Calculations were carried out with SIESTA 5.4.2 at the PBEsol level for 8 crystals that contain copper. The Fermi velocity and density of states near the Fermi level obtained are listed below. The crystal structures had been relaxed beforehand with r2SCAN. Unlike the other quantities, the mean atomic mass follows from the composition alone and was not obtained from the calculations.

```
crystal     structure  mean Fermi velocity (×10⁵ m/s)  DOS within 0.2 eV of the Fermi level (states/eV per atom)  mean atomic mass (u)
Al2Cu    antifluorite                          11.449                                                        0.3                    39
VCu3           P4/mmm                           3.671                                                        0.7                    60
ZnCu        CsCl type                          13.615                                                        0.2                    64
NiCu2Ag          P4mm                           4.930                                                        0.5                    73
ZrNbCu2          Amm2                           1.996                                                        0.9                    78
Zr3Cu      Cu3Au type                           2.831                                                        1.3                    84
Cu2AgSn       Heusler                          12.446                                                        0.2                    88
CuBiTe2          R-3m                           6.386                                                        0.3                   132
```

Crystals with a higher density of states near the Fermi level tend to have a lower Fermi velocity. A departure from this tendency is seen for Zr3Cu and ZrNbCu2. Although the density of states near the Fermi level of Zr3Cu (1.3 states/eV per atom) is higher than that of ZrNbCu2 (0.9 states/eV per atom), its Fermi velocity is higher, at 2.831 ×10⁵ m/s against 1.996 ×10⁵ m/s.